Crystals of space group P-62m that contain carbon, lattice parameter a and density

Table of lattice parameter a and density, calculated with r2SCAN in VASP 6.6.1, covering 11 crystals of space group P-62m that contain carbon. Mean atomic masses were taken from the formulae and are not outputs of the runs.

\begin{tabular}{lrrr}
\hline
crystal & a (Å) & mean atomic mass (u) & density (g/cm³) \\
\hline
Ta2CN & 5.27 & 96.98 & 13.6 \\
TaC & 5.30 & 96.48 & 13.2 \\
Ta3NbW2C6 & 5.20 & 89.63 & 13.3 \\
Ta3Nb2WC6 & 5.24 & 82.05 & 12.0 \\
Ta2NbC3 & 5.30 & 81.81 & 11.2 \\
Ti2W3SiC6 & 6.14 & 62.28 & 8.9 \\
TaNb5C3N3 & 5.25 & 60.29 & 9.2 \\
TaNb5C6 & 5.38 & 59.80 & 8.9 \\
Y3CCl5 & 7.79 & 50.66 & 3.6 \\
Y3CF5 & 6.54 & 41.52 & 4.8 \\
Y3H5C & 6.31 & 31.53 & 4.1 \\
\hline
\end{tabular}

Ta2CN has the highest density, at 13.6 g/cm³. Y3CCl5 has the lowest, at 3.6 g/cm³. Where the density is higher, the mean atomic mass tends to be higher as well. Ta3NbW2C6 goes against this: its density is higher than that of TaC (13.3 g/cm³ against 13.2 g/cm³), yet its mean atomic mass of 89.63 u is lower than the 96.48 u of TaC.